All of the numbers in the following table come from calculations with MACE-MPA-0, run in MACE. They give the elastic constant C12, elastic constant C11, longitudinal speed of sound and Poisson's ratio of 11 crystals of space group P-3m1.

```
crystal,C12 (GPa),C11 (GPa),longitudinal speed of sound (km/s),Poisson's ratio
LaSi2Ge2,68,76.21,4.0,0.390
ScIn2BiO6,132,204.59,5.5,0.349
Al3Co,73,146.73,6.1,0.322
CrMo3N4,280,638.48,8.8,0.298
YScAl2O6,121,252.59,8.3,0.287
TaNb2C3,209,592.09,7.8,0.269
Lu3Sb2S,36,115.52,3.8,0.259
Y3Sb2S,35,107.08,4.5,0.254
Ti5NbN6,142,456.76,8.9,0.248
Sc5InN6,100,395.37,8.5,0.210
Sc5AlN6,113,422.86,9.8,0.203
```

There is a clear trend between the longitudinal speed of sound and the elastic constant C11. On the whole, the crystals with a higher longitudinal speed of sound also show a higher elastic constant C11. Not every pair follows the trend, however. Sc5InN6 has a higher longitudinal speed of sound than TaNb2C3, with 8.5 km/s compared with 7.8 km/s, but its elastic constant C11 of 395.37 GPa is lower than the 592.09 GPa of TaNb2C3. The mean longitudinal speed of sound is 9.0 km/s for the 4 crystals that contain nitrogen and 5.7 km/s for the crystals that remain.